Computed density of states near the Fermi level, defect formation energy and maximum shift of a host atom for a set of zirconium vacancies

The following table contains calculated density of states near the Fermi level, defect formation energy and maximum shift of a host atom for 8 zirconium vacancies. All calculations used PBEsol and were run in VASP.

| crystal | crystal structure | defect | DOS within 0.4 eV of the Fermi level (states/eV per atom) | defect formation energy (eV) | max. shift of a host atom (Å) |
|---|---|---|---|---|---|
| Zr2CO | R-3m | Zr vacancy, cell of 27 atoms | 0.3 | 3.398 | 0.154 |
| ZrTiN2 | P-6m2 | Zr vacancy, cell of 35 atoms | 0.3 | 4.083 | 0.069 |
| ZrTiSi2 | P2_1/m | Zr vacancy, cell of 31 atoms | 0.5 | 3.949 | 0.149 |
| Zr4Co7Ge6 | Im-3m | Zr vacancy, cell of 33 atoms | 0.6 | 3.670 | 0.161 |
| ZrHfMo4 | F-43m | Zr vacancy, cell of 23 atoms | 0.8 | 5.759 | 0.013 |
| ScZrCu2 | P4/mmm | Zr vacancy, cell of 31 atoms | 1.0 | 2.020 | 0.170 |
| Zr3Hf | P-6m2 | Zr vacancy (next to 12 Zr), cell of 35 atoms | 1.0 | 2.112 | 0.037 |
| ZrCo2 | cubic Laves | Zr vacancy, cell of 23 atoms | 1.3 | 2.054 | 0.440 |

Across the table, the maximum shift of a host atom is largest for the Zr vacancy in ZrCo2 (0.440 Å) and smallest for the Zr vacancy in ZrHfMo4 (0.013 Å). As a rule, though not in every case, the defect formation energy is lower for crystals whose maximum shift of a host atom is larger. The trend does not hold for the Zr vacancy in ZrTiSi2 and the Zr vacancy in Zr3Hf. The maximum shift of a host atom is larger for the Zr vacancy in ZrTiSi2 (0.149 Å) than for the Zr vacancy in Zr3Hf (0.037 Å), but the defect formation energy of the Zr vacancy in ZrTiSi2, 3.949 eV, is higher than the 2.112 eV of the Zr vacancy in Zr3Hf. Only neutral defects were treated, with the pure elements taken as the source and sink of exchanged atoms.